Consider the following 13 crystals that contain niobium. Their formation energy, minimum direct gap and mean nearest-neighbour distance were calculated using the unnamed code at the PBE+D3(BJ) level, and the results are given in the table.

| crystal | formation energy (eV/atom) | minimum direct gap (eV) | mean nearest-neighbour distance (Å) |
|---|---|---|---|
| NbSbC2 (R3m) | 0.674 | 1.22 | 2.093 |
| Ba2ScNbO6 (Fm-3m) | −3.212 | 2.78 | 2.196 |
| NbCl5 (P2_1/c) | −1.331 | 2.15 | 2.293 |
| ScNbS4 (I-4) | −1.127 | 1.98 | 2.308 |
| NbAsS4 (I-4) | −0.407 | 0.50 | 2.310 |
| NbSbS4 (I-4) | −0.457 | 0.63 | 2.341 |
| NbCl5 (I4/m) | −1.278 | 1.76 | 2.346 |
| NbReMoS6 (Cm) | −1.010 | 0.97 | 2.399 |
| Nb2SeS3Br4 (Cm) | −0.994 | 1.12 | 2.428 |
| NbReSe2S2 (Cm) | −0.851 | 1.25 | 2.444 |
| NbBr5 (I4/m) | −0.992 | 1.14 | 2.507 |
| NbSe2Br2 (C2/m) | −0.871 | 0.72 | 2.543 |
| NaLiNb2Br12 (Pc) | −1.256 | 1.46 | 2.551 |

Of all the crystals listed, NbSbC2 has the highest formation energy (0.674 eV/atom) and Ba2ScNbO6 the lowest (−3.212 eV/atom). As a general tendency, where the minimum direct gap is larger, the formation energy is lower. Compare NbSbC2 with NbSe2Br2. The minimum direct gap of NbSbC2 is larger (1.22 eV against 0.72 eV), while its formation energy is higher (0.674 eV/atom against −0.871 eV/atom).